## Computed energy above the bulk, minimum direct gap, mean nearest-neighbour distance and layer spacing for sheets that contain tellurium

Calculated values, rVV10 in VASP: energy above the bulk, minimum direct gap, mean nearest-neighbour distance and layer spacing for 8 sheets that contain tellurium, one row per crystal.

| crystal | form | energy above the bulk (J/m²) | minimum direct gap (eV) | mean nearest-neighbour distance (Å) | layer spacing (Å) |
|---|---|---|---|---|---|
| SiTe2 | 2 layers | 0.370 | 1.0 | 2.56 | 6.81 |
| Bi2Te3 | 3 layers | 0.406 | 0.4 | 3.16 | 10.69 |
| GeBi2Te2S2 | 2 layers | 0.447 | 0.4 | 2.89 | 13.57 |
| SnSb2Te4 | 2 layers | 0.456 | 0.4 | 3.12 | 14.08 |
| MoTe2 | 3 layers | 0.460 | 0.9 | 2.77 | 7.15 |
| WTe2 | 2 layers | 0.463 | 0.9 | 2.77 | 7.16 |
| WMoTe3S | 2 layers | 0.482 | 1.0 | 2.60 | 7.18 |
| MoTeSe | 2 layers | 0.515 | 0.7 | 2.65 | 6.87 |

As a rough rule, a larger layer spacing comes with a larger mean nearest-neighbour distance in these crystals. Compare WMoTe3S and MoTe2. The layer spacing of WMoTe3S is larger (7.18 Å against 7.15 Å), and still its mean nearest-neighbour distance is smaller (2.60 Å against 2.77 Å).

The layer spacing runs from 6.81 Å for SiTe2 up to 14.08 Å for SnSb2Te4. Mean layer spacing: 7.07 Å over the 3 crystals that contain molybdenum, 10.46 Å over all others.